Distance to the site's neighbours and substitution energy for a set of platinum-doped crystals that contain arsenic

Values: distance to the site's neighbours and substitution energy of 6 platinum-doped crystals that contain arsenic, obtained from r2SCAN calculations run in the unnamed plane-wave code.

\begin{tabular}{lrrrr}
\hline
crystal & crystal structure & defect & mean distance to neighbours (Å) & substitution energy (eV) \\
\hline
MgRh6As4 & P-6m2 & Pt-doped, cell of 33 atoms & 2.57 & 0.39 \\
InAs & zinc blende & Pt-doped, cell of 32 atoms & 2.44 & 1.83 \\
SrPd2As2 & P4/mmm & Pt-doped, cell of 30 atoms & 2.55 & 0.17 \\
GaNiPdAs & Pmn2\_1 & Pt-doped, cell of 32 atoms & 2.68 & -0.19 \\
Fe2As & P4/nmm & Pt-doped, cell of 24 atoms & 2.66 & -0.12 \\
ZrPd7As2 & I4/mmm & Pt-doped, cell of 30 atoms & 2.84 & -0.36 \\
\hline
\end{tabular}

Broadly, substitution energy and distance to the site's neighbours run opposite, so a higher substitution energy usually means a smaller distance to the site's neighbours. Compare Pt-doped MgRh6As4 and Pt-doped SrPd2As2: the substitution energy is 0.39 eV against 0.17 eV, so higher for Pt-doped MgRh6As4, but the distance to the site's neighbours of Pt-doped MgRh6As4, 2.57 Å, is larger than the 2.55 Å of Pt-doped SrPd2As2. Pt-doped InAs has the highest substitution energy in the table, 1.83 eV, and Pt-doped ZrPd7As2 the lowest, -0.36 eV. The defects are neutral, and their energies are for atoms exchanged with the pure elements.